# Properties of films with (110) faces that contain sulfur: electron affinity, mean nearest-neighbour distance, surface energy and minimum direct gap

For each of 15 films with (110) faces that contain sulfur, the table records the electron affinity, mean nearest-neighbour distance, surface energy and minimum direct gap as calculated with PBEsol in VASP 6.6.1.

```
crystal,crystal structure,film,electron affinity (eV),mean nearest-neighbour distance (Å),surface energy (J/m²),minimum direct gap (eV)
GaCuS2(110),I-42d,7.5 Å,3.886,2.2237,0.53,1.479
PdPtS2(110),Pmm2,9.0 Å,5.302,2.2626,0.84,0.325
ZnS(110),zinc blende,11.4 Å,3.674,2.2811,0.53,2.356
MgS(110),rock salt,3.7 Å,3.340,2.3832,0.77,2.101
Li2S(110),antifluorite,10.1 Å,2.039,2.4028,0.58,3.374
HfSnS4(110),Imma,7.7 Å,5.277,2.4387,0.45,0.911
ZrSnS4(110),Imma,7.7 Å,5.298,2.4422,0.42,0.919
CdS(110),zinc blende,8.2 Å,4.335,2.4715,0.42,1.666
HgS(110),zinc blende,16.6 Å,5.276,2.5002,0.24,0.239
SnSeS(110),Imma,5.3 Å,4.702,2.5188,0.33,1.100
PbSnS2(110),P4/mmm,5.9 Å,2.999,2.5952,0.13,1.295
Cd2SeS(110),P4/mmm,5.5 Å,4.631,2.6562,0.27,1.562
PbS(110),rock salt,12.5 Å,3.603,2.7578,0.40,0.970
Pb4Se3S(110),P4/mmm,15.1 Å,3.837,2.8941,0.26,0.589
SrS(110),rock salt,12.7 Å,2.129,2.9021,0.89,2.143
```

At one end of the range stands Li2S(110), with a minimum direct gap of 3.374 eV. At the other stands HgS(110), with 0.239 eV. The electron affinity and the minimum direct gap broadly move in opposite directions: where the former is larger, the latter is usually smaller. Compared with PbS(110), CdS(110) has the larger electron affinity (4.335 eV against 3.603 eV) and yet the larger minimum direct gap (1.666 eV against 0.970 eV). SnSeS(110) and Pb4Se3S(110) also depart from the tendency: SnSeS(110) has the larger electron affinity (4.702 eV against 3.837 eV), yet its minimum direct gap of 1.100 eV is larger than the 0.589 eV of Pb4Se3S(110).